# Comparison of mean nearest-neighbour distance and density across crystals of space group P-6m2

The table below lists the mean nearest-neighbour distance and density of 14 crystals of space group P-6m2, as calculated with PBEsol in the unnamed code. Unlike the other columns, the mean atomic mass is obtained from the formula alone and was not calculated.

```
crystal	mean nearest-neighbour distance (Å)	mean atomic mass (u)	density (g/cm³)
Ir9Mo	2.695	182.6	21.4
Gd2GaAu2Sb	2.792	150.0	11.1
Pd2SnBi	2.760	135.1	10.7
Ba2Ag2SbP	2.923	107.2	6.4
NbAlW	2.667	101.2	10.2
Ta2CN	2.228	97.0	14.7
AlCu6Bi	2.556	77.2	9.3
Mn3Fe3Sn2	2.495	71.2	9.0
ZrHfNb2N4	2.212	63.9	9.7
NiCu11	2.507	63.1	9.3
Cu2SeS	2.476	59.5	6.5
TaNb7N8	2.189	59.0	9.4
Ca3SiTe	3.076	55.2	3.1
Y2MnFeO6	1.971	38.5	5.2
```

The highest density in the table is found for Ir9Mo, at 21.4 g/cm³, and the lowest density for Ca3SiTe, at 3.1 g/cm³. If the crystals are compared pairwise, the one with the higher density mostly also has the higher mean atomic mass. The trend does not hold for ZrHfNb2N4 and Ba2Ag2SbP: although ZrHfNb2N4 has the higher density of the two (9.7 g/cm³ against 6.4 g/cm³), its mean atomic mass of 63.9 u is lower than the 107.2 u of Ba2Ag2SbP. It may be asked why Ba2Ag2SbP is less dense than ZrHfNb2N4 despite its heavier atoms. The answer lies in the volume per atom, which is 27.8 Å³ for Ba2Ag2SbP and 11.0 Å³ for ZrHfNb2N4. Density being mass per volume, the larger volume decides the comparison.